### The change in volume per atom and distance to the site's neighbours of point defects in crystals that contain selenium

In the table I have put together the change in volume per atom and distance to the site's neighbours of 11 point defects in crystals that contain selenium. I calculated every value myself in VASP 6.6.1 at the PBE+D3(BJ) level.

\begin{tabular}{lrrrr}
\hline
crystal & crystal structure & defect & change in volume (\%) & mean distance to neighbours (Å) \\
\hline
BiSbTe2Se & R3m & 12.5\% I, +1.5\% biaxial strain in the (0001) plane & 0.700 & 3.1951 \\
Nb2TeSe3 & P3m1 & 16.7\% Bi & 2.517 & 3.0738 \\
HfSe2 & CdI2 type & Sb-doped, −1\% biaxial strain in the (0001) plane, cell of 27 atoms & 0.127 & 2.8995 \\
ZrHfSe2S2 & Pm & Br-doped, cell of 24 atoms & 0.134 & 2.8034 \\
PtSn2Se6 & P-3m1 & Hf-doped, cell of 36 atoms & -0.365 & 2.6762 \\
TiMoSeS3 & P3m1 & As-doped, cell of 24 atoms & 0.009 & 2.5951 \\
Al4TeSe2S & P3m1 & Sb-doped, cell of 32 atoms & 0.558 & 2.5928 \\
NbWSe4 & P-6m2 & V-doped, cell of 24 atoms & -0.494 & 2.5009 \\
VSe2 & CdI2 type & As-doped, cell of 27 atoms & -1.404 & 2.4970 \\
PtTeSe & P3m1 & 25\% P & -2.616 & 2.4542 \\
MoTeSe & P6\_3mc & P-doped, cell of 24 atoms & -1.674 & 2.4072 \\
\hline
\end{tabular}

I found the largest change in volume per atom for Nb2TeSe3 with 16.7% Bi, at 2.517 %, while the smallest belongs to PtTeSe with 25% P, at −2.616 %. As far as I can see, the distance to the site's neighbours tends to be larger where the change in volume per atom is larger, with some exceptions. For Sb-doped Al4TeSe2S and Sb-doped HfSe2, the relation is reversed. The change in volume per atom of Sb-doped Al4TeSe2S is larger (0.558 % against 0.127 %), but its distance to the site's neighbours is smaller (2.5928 Å against 2.8995 Å).